**Calculated maximum zone-centre phonon frequency without LO shift, minimum optical phonon frequency and volume per atom of crystals of four elements**

Listed below are the maximum zone-centre phonon frequency without LO shift, minimum optical phonon frequency and volume per atom of 17 crystals of four elements, as calculated using SevenNet-l3i5+D3(BJ) and the SevenNet code.

| crystal | structure | max. phonon at Γ, no LO shift (cm⁻¹) | min. optical phonon at Γ (cm⁻¹) | volume per atom (Å³) |
|---|---|---|---|---|
| NaCdBO3 | C2/c | 1195.30 | -119.0 | 11.87 |
| HfSi2GeO8 | I-4m2 | 1068.31 | -109.5 | 10.23 |
| In2SiGeO7 | Cm | 1043.08 | 97.9 | 12.67 |
| Ti2SnPb3O9 | Cm | 767.91 | -35.6 | 13.07 |
| LaScNb2O8 | I-4 | 767.45 | 90.9 | 12.63 |
| Zr2TiPb3O9 | Amm2 | 758.15 | -156.3 | 14.12 |
| ZrTiZn2O6 | R3 | 736.46 | 97.9 | 11.12 |
| TiSnPb2O6 | P4/mmm | 732.88 | -173.2 | 13.03 |
| Ba2Zr2Ti3O12 | R-3 | 729.01 | 88.1 | 12.84 |
| BaAl2PbO6 | R32 | 727.61 | -145.6 | 11.39 |
| NdLu2YO6 | R32 | 663.31 | -166.6 | 14.05 |
| SrCaPb2O6 | P4/mmm | 642.99 | -228.0 | 15.29 |
| MgZn4CdO6 | Cm | 595.26 | 55.3 | 12.78 |
| TlCu2BSe4 | I-4 | 511.89 | 44.0 | 20.95 |
| ScAlGa2S6 | R3 | 375.04 | 83.5 | 18.39 |
| GaInSeS | P-6m2 | 288.73 | 16.0 | 25.66 |
| AlSbTeSe2 | R3m | 284.54 | 50.7 | 24.89 |

For most of the crystals, a larger volume per atom goes together with a lower maximum zone-centre phonon frequency without LO shift. Not all crystals follow this pattern. The volume per atom is larger for Ti2SnPb3O9 (13.07 Å³) than for BaAl2PbO6 (11.39 Å³), whereas the maximum zone-centre phonon frequency without LO shift of Ti2SnPb3O9 (767.91 cm⁻¹) is higher than that of BaAl2PbO6 (727.61 cm⁻¹). Those 3 crystals that contain selenium show a mean volume per atom of 23.83 Å³, whereas the others show 13.11 Å³.

The table reports imaginary phonon frequencies as negative numbers. Where such a value occurs, the corresponding structure is not stable in this form.